The table lists density, formation energy and mean nearest-neighbour distance for 16 crystals that contain molybdenum. All values were calculated with PET-OMAD-S in UPET 0.3.1.

```
crystal      structure  density (g/cm³)  formation energy (eV/atom)  mean nearest-neighbour distance (Å)
AgMo3             P2/m             10.6                       0.342                               2.6283
MoSiC             I4mm              6.5                       0.293                               2.2102
W7Mo              Pm-3             18.1                       0.115                               2.5857
W3Mo             Fm-3m             17.2                      -0.002                               2.7271
Nb2PtIrMo4          Pm             12.7                      -0.216                               2.5615
Al5Mo           P6_322              4.2                      -0.228                               2.7359
RuMoGe2           P2_1              9.8                      -0.249                               2.4678
IrRuMo2Si8        Cmmm              6.6                      -0.298                               2.4700
MoAs2             C2/m              8.2                      -0.318                               2.5288
Ti2NbAl12Mo       Pmmm              4.1                      -0.380                               2.6792
Mo3P2C             R32              7.8                      -0.411                               2.3383
W2MoSi6           C222              8.8                      -0.452                               2.5564
TaWMoN3          P-6m2             13.6                      -0.734                               2.1723
ZrMoCN             R3m              8.0                      -0.845                               2.1984
HfTi2Mo3N6        P3m1              9.0                      -1.108                               2.1512
Zr2TiMoN4        I-4m2              7.4                      -1.515                               2.1652
```

Crystals with a larger mean nearest-neighbour distance mostly have a higher formation energy as well. Ti2NbAl12Mo and MoSiC go against the tendency. The mean nearest-neighbour distance is larger for Ti2NbAl12Mo, at 2.6792 Å against 2.2102 Å. Its formation energy is still lower, at -0.380 eV/atom against 0.293 eV/atom. TaWMoN3 and Zr2TiMoN4 have nearly the same mean nearest-neighbour distance, 2.1723 Å and 2.1652 Å. Their formation energy differs clearly: -0.734 eV/atom against -1.515 eV/atom.